### Computed volume per atom and formation energy of crystals that contain phosphorus

Below are 11 crystals that contain phosphorus. Their volume per atom and formation energy come from PBEsol calculations carried out in the unnamed code.

\begin{tabular}{lrrr}
\hline
crystal & structure & volume per atom (Å³) & formation energy (eV/atom) \\
\hline
VPO4 & Cmmm & 8.59 & -2.10 \\
Zn2PHO5 & P-1 & 10.78 & -1.80 \\
Nb4P4Se3S & C2 & 16.74 & -0.85 \\
Ni3Sb2PBr & C2 & 17.16 & -0.17 \\
NaScZn4P4 & P2/m & 17.32 & -0.53 \\
Ga2SnPbAs2P2 & Cm & 21.42 & -0.04 \\
AlGaAsP & P3m1 & 21.48 & -0.42 \\
Mg3AsP & P-42m & 22.38 & -0.45 \\
In8As4PN3 & R3m & 22.57 & 0.07 \\
Ga2SbP & Ima2 & 24.13 & -0.19 \\
In5As4P & I-4 & 27.61 & -0.20 \\
\hline
\end{tabular}

The largest volume per atom belongs to In5As4P, at 27.61 Å³. The smallest belongs to VPO4, at 8.59 Å³. A larger volume per atom tends to go with a higher formation energy in this table. Mg3AsP and Ni3Sb2PBr go against this tendency: Mg3AsP has the larger volume per atom (22.38 Å³ against 17.16 Å³), yet its formation energy, −0.45 eV/atom, is lower than that of Ni3Sb2PBr, −0.17 eV/atom.